**Computed mean nearest-neighbour distance, Young's modulus and density for crystals of three elements**

I calculated the mean nearest-neighbour distance, Young's modulus and density of 9 crystals of three elements with LDA in VASP and list the results in the table below. I list the mean atomic mass for reference. It follows from the chemical formula rather than from the calculations.

| crystal | structure | mean nearest-neighbour distance (Å) | Young's modulus (GPa) | mean atomic mass (u) | density (g/cm³) |
|---|---|---|---|---|---|
| Rb3ICl2 | P-6m2 | 3.27 | 20 | 76 | 3.5 |
| Ge2SeS | P4/mmm | 2.71 | 128 | 64 | 5.3 |
| ZrSeS | P3m1 | 2.58 | 67 | 67 | 5.0 |
| Al3Sb2As | I-4m2 | 2.56 | 83 | 67 | 4.2 |
| InPt2As | Pmn2_1 | 2.56 | 116 | 145 | 13.8 |
| Ba4Se3S5 | P1 | 2.53 | 35 | 79 | 4.6 |
| Al2SbAs | P-4m2 | 2.52 | 88 | 63 | 4.1 |
| Si4Se7S | P3m1 | 2.41 | 70 | 58 | 4.8 |
| HfTiH4 | P4/mmm | 1.93 | 100 | 38 | 8.4 |

A higher Young's modulus mostly goes along with a higher density in this set. Compare Al2SbAs and ZrSeS. The Young's modulus of Al2SbAs is higher (88 GPa against 67 GPa), but its density is lower (4.1 g/cm³ against 5.0 g/cm³), contrary to the tendency. I find the highest Young's modulus for Ge2SeS and the lowest for Rb3ICl2, at 128 GPa and 20 GPa respectively.